### Debye temperature and Poisson's ratio across crystals that contain tin

For 10 crystals that contain tin the Debye temperature and Poisson's ratio were computed with PET-OMAD-S, using UPET, and the results are listed below.

```
crystal      structure  elastic Debye temperature (K)  Poisson's ratio
LaSn2Pb         P4/mmm                            145           0.3715
ZnCuAgSnTe4       Ama2                            166           0.3599
Sn2PbSe2S         P3m1                            209           0.3085
SiGeSn2           C2/m                            236           0.3086
Mg8SiSn3         Pm-3m                            322           0.2340
Zn4SiSn3P8          C2                            359           0.2740
Si8Ge3Sn            C2                            414           0.2608
Si8Ge2SnC           C2                            454           0.2723
Si3GeSnC3           Cm                            603           0.2363
SnSiO4          I4_1md                            630           0.3012
```

On the whole, the Debye temperature goes down as the Poisson's ratio goes up: where the Poisson's ratio is higher, the Debye temperature is usually lower. SnSiO4 goes against this. Its Poisson's ratio is higher than that of Mg8SiSn3 (0.3012 against 0.2340), yet its Debye temperature is higher (630 K against 322 K). A similar Poisson's ratio does not mean a similar Debye temperature. Mg8SiSn3 has 0.2340 and Si3GeSnC3 has 0.2363, yet the Debye temperatures are 322 K and 603 K. Keep in mind that these results say nothing about whether each crystal can be made. Some of them exist only on paper.